We start with 11 crystals of four elements. Their maximum zone-centre phonon frequency without LO shift, elastic constant C33, longitudinal speed of sound and volume per atom were calculated with MACE-MPA-0 in MACE 0.3.16, and the table shows the results.

| crystal | max. phonon at Γ, no LO shift (cm⁻¹) | C33 (GPa) | longitudinal speed of sound (km/s) | volume per atom (Å³) |
|---|---|---|---|---|
| In2CdGeBi4 (I-42m) | 160.19 | 35.69 | 2.5 | 37.6 |
| In6Sb2P3N (P3m1) | 517.51 | 94.40 | 3.8 | 27.5 |
| Cd2AgCCl (P4/mmm) | 475.00 | 119.13 | 3.9 | 19.3 |
| InNi2CuSb (P3m1) | 229.20 | 199.69 | 4.4 | 16.2 |
| LuCoCuP2 (I-4m2) | 358.80 | 223.85 | 5.2 | 13.8 |
| Ta2VMoC2 (P3m1) | 599.23 | 477.03 | 6.2 | 12.8 |
| Ni6SiGeSn (P-6) | 365.66 | 142.68 | 4.8 | 12.8 |
| LaYTi2O6 (P4/mmm) | 638.19 | 362.03 | 7.4 | 12.1 |
| Zr2VCN2 (I4mm) | 616.26 | 471.66 | 8.0 | 11.6 |
| YSc3AlN5 (R3m) | 648.96 | 418.98 | 8.9 | 11.5 |
| TiTaNbC3 (I4mm) | 658.22 | 668.29 | 8.1 | 10.9 |

The elastic constant C33 is highest for TiTaNbC3 (668.29 GPa) and lowest for In2CdGeBi4 (35.69 GPa). If you sort the table by longitudinal speed of sound, you will find that a higher longitudinal speed of sound generally means a higher elastic constant C33. YSc3AlN5 and Ta2VMoC2 are an example that does not fit. Although the longitudinal speed of sound of YSc3AlN5 is higher (8.9 km/s, versus 6.2 km/s for Ta2VMoC2), its elastic constant C33 is lower (418.98 GPa, versus 477.03 GPa).